**Formation energy, band gap, Debye temperature and elastic constant C13 of crystals that contain indium**

In this table, 18 crystals that contain indium appear with their formation energy, band gap, Debye temperature and elastic constant C13. None of the numbers were measured. All were calculated with PBE in the unnamed code.

```json
[
  {"crystal": "Al3GaIn2Sb6 (P3m1)", "formation energy (eV/atom)": -0.1253, "band gap (eV)": 0.0, "elastic Debye temperature (K)": 233.4, "C13 (GPa)": 20.0},
  {"crystal": "LaGaIn2O6 (R3)", "formation energy (eV/atom)": -2.0270, "band gap (eV)": 1.8, "elastic Debye temperature (K)": 392.2, "C13 (GPa)": 78.8},
  {"crystal": "GaIn2As2P (P3m1)", "formation energy (eV/atom)": -0.2503, "band gap (eV)": 0.0, "elastic Debye temperature (K)": 271.0, "C13 (GPa)": 29.0},
  {"crystal": "GaInO3 (R32)", "formation energy (eV/atom)": -1.6210, "band gap (eV)": 1.4, "elastic Debye temperature (K)": 473.2, "C13 (GPa)": 106.3},
  {"crystal": "ZnInTlO4 (R3m)", "formation energy (eV/atom)": -1.1325, "band gap (eV)": 0.0, "elastic Debye temperature (K)": 298.2, "C13 (GPa)": 86.6},
  {"crystal": "AlIn3As2P2 (R3m)", "formation energy (eV/atom)": -0.3000, "band gap (eV)": 0.3, "elastic Debye temperature (K)": 289.7, "C13 (GPa)": 30.6},
  {"crystal": "In2SbP (P3m1)", "formation energy (eV/atom)": -0.1147, "band gap (eV)": 0.0, "elastic Debye temperature (K)": 218.6, "C13 (GPa)": 23.6},
  {"crystal": "Ga2InSbAs2 (P3m1)", "formation energy (eV/atom)": -0.2219, "band gap (eV)": 0.0, "elastic Debye temperature (K)": 252.8, "C13 (GPa)": 24.6},
  {"crystal": "ScAlIn2N4 (P-42m)", "formation energy (eV/atom)": -0.6267, "band gap (eV)": 1.4, "elastic Debye temperature (K)": 459.0, "C13 (GPa)": 118.7},
  {"crystal": "Ga2InAs2P (P3m1)", "formation energy (eV/atom)": -0.2919, "band gap (eV)": 0.0, "elastic Debye temperature (K)": 304.2, "C13 (GPa)": 29.3},
  {"crystal": "Ga3InO6 (R3)", "formation energy (eV/atom)": -1.7050, "band gap (eV)": 1.9, "elastic Debye temperature (K)": 512.1, "C13 (GPa)": 103.5},
  {"crystal": "ScInO3 (R32)", "formation energy (eV/atom)": -2.4953, "band gap (eV)": 2.8, "elastic Debye temperature (K)": 500.0, "C13 (GPa)": 106.9},
  {"crystal": "AlInO3 (R-3c)", "formation energy (eV/atom)": -2.1646, "band gap (eV)": 2.0, "elastic Debye temperature (K)": 521.6, "C13 (GPa)": 82.8},
  {"crystal": "GaIn4Bi5 (I-4m2)", "formation energy (eV/atom)": 0.0163, "band gap (eV)": 0.0, "elastic Debye temperature (K)": 137.7, "C13 (GPa)": 25.2},
  {"crystal": "InPS4 (I-4)", "formation energy (eV/atom)": -0.3791, "band gap (eV)": 2.3, "elastic Debye temperature (K)": 214.7, "C13 (GPa)": 14.6},
  {"crystal": "InBSb2 (P-4m2)", "formation energy (eV/atom)": 0.3857, "band gap (eV)": 0.0, "elastic Debye temperature (K)": 235.7, "C13 (GPa)": 39.3},
  {"crystal": "GaInS3 (R-3)", "formation energy (eV/atom)": -0.5096, "band gap (eV)": 0.2, "elastic Debye temperature (K)": 286.7, "C13 (GPa)": 44.9},
  {"crystal": "Al3GaIn2As6 (P3m1)", "formation energy (eV/atom)": -0.3481, "band gap (eV)": 0.2, "elastic Debye temperature (K)": 304.3, "C13 (GPa)": 27.8}
]
```

A higher Debye temperature usually comes with a lower formation energy in this table, with some exceptions. For GaIn2As2P and InPS4 the tendency is reversed: Debye temperature 271.0 K against 214.7 K, formation energy -0.2503 eV/atom against -0.3791 eV/atom, so GaIn2As2P has the higher Debye temperature but the higher formation energy.

Likewise, Ga2InAs2P has a higher Debye temperature than GaInS3 (304.2 K and 286.7 K, respectively), while its formation energy is higher than that of GaInS3 (-0.2919 eV/atom against -0.5096 eV/atom). A mean Debye temperature of 449.6 K is found for the 6 crystals that contain oxygen, and one of 267.3 K for all others. The highest Debye temperature in the table belongs to AlInO3, at 521.6 K, and the lowest to GaIn4Bi5, at 137.7 K.

The band gaps here come from PBE, which usually gives smaller values than are measured.